### Table of band gaps for crystals that contain boron

PBEsol calculations in CP2K 2026.2 gave the band gaps listed here for 10 crystals that contain boron. Relaxation of the structures had been done with PBE, ahead of the calculations listed here. The mean atomic mass came from the formula, not from the calculations.

```json
[
  {"crystal": "FeBC", "structure": "P6_3mc", "band gap (eV)": 0.00, "mean atomic mass (u)": 26.2},
  {"crystal": "B6P5N", "structure": "P31m", "band gap (eV)": 0.79, "mean atomic mass (u)": 19.5},
  {"crystal": "LaCeB4C4", "structure": "P4/m", "band gap (eV)": 0.00, "mean atomic mass (u)": 37.0},
  {"crystal": "BN", "structure": "zinc blende", "band gap (eV)": 4.25, "mean atomic mass (u)": 12.4},
  {"crystal": "LaB2C2", "structure": "P4/mbm", "band gap (eV)": 0.00, "mean atomic mass (u)": 36.9},
  {"crystal": "B3PN2", "structure": "Cmc2_1", "band gap (eV)": 2.91, "mean atomic mass (u)": 15.2},
  {"crystal": "InB2Sb3", "structure": "Imm2", "band gap (eV)": 0.00, "mean atomic mass (u)": 83.6},
  {"crystal": "BP", "structure": "zinc blende", "band gap (eV)": 1.23, "mean atomic mass (u)": 20.9},
  {"crystal": "Mg2B", "structure": "rutile", "band gap (eV)": 0.00, "mean atomic mass (u)": 19.8},
  {"crystal": "BP", "structure": "wurtzite", "band gap (eV)": 1.01, "mean atomic mass (u)": 20.9}
]
```

A mean band gap of 2.65 eV was found for the 3 crystals that contain nitrogen, and of 0.32 eV for the others. A tendency showed between mean atomic mass and band gap: as one rose, the other mostly fell. BP (zinc blende) and B6P5N did not fit the tendency. BP (zinc blende) had the higher mean atomic mass, 20.9 u against 19.5 u, and still the larger band gap, 1.23 eV against 0.79 eV.

As is usual for PBEsol, the band gaps here are expected to be smaller than measured.